Calculations with LDA in CP2K 2026.2 provided the substitution energy, change in volume per atom and distance to the site's neighbours for the 8 antimony-doped crystals in the following table.

| crystal | crystal structure | defect | substitution energy (eV) | change in volume (%) | mean distance to neighbours (Å) |
|---|---|---|---|---|---|
| In2SeS | R3m | Sb-doped, cell of 32 atoms | 2.133 | 2.096 | 2.715 |
| MoSeS | P3m1 | Sb-doped, cell of 36 atoms | 4.996 | 1.857 | 2.700 |
| CdSnS3 | R32 | Sb-doped, cell of 40 atoms | 1.089 | 1.483 | 2.713 |
| Cd2TeSe | P3m1 | Sb-doped, cell of 36 atoms | 1.762 | 0.772 | 2.708 |
| Te | C2 | Sb-doped, +1.5% biaxial strain in the (11-20) plane, cell of 24 atoms | 0.123 | 0.159 | 2.954 |
| KBi2 | cubic Laves | Sb-doped, cell of 24 atoms | 0.068 | -0.595 | 3.265 |
| GeTe | R3m | Sb-doped, cell of 32 atoms | 0.633 | -1.026 | 2.894 |
| MoTeSe | P6_3mc | Sb-doped, +1% biaxial strain in the (0001) plane, cell of 24 atoms | 1.709 | -1.147 | 2.699 |

Of all entries, Sb-doped KBi2 has the largest distance to the site's neighbours (3.265 Å) and Sb-doped MoTeSe the smallest (2.699 Å). In general, a larger distance to the site's neighbours goes with a lower substitution energy in this table, though not in every case. Compared with Sb-doped MoTeSe, Sb-doped In2SeS has the larger distance to the site's neighbours (2.715 Å against 2.699 Å), but its substitution energy, 2.133 eV, is higher than the 1.709 eV of Sb-doped MoTeSe. Taking only the 4 crystals that contain selenium, the mean distance to the site's neighbours comes to 2.705 Å. The remaining crystals give 2.957 Å.

The defects are neutral, and their energies are for atoms exchanged with the pure elements.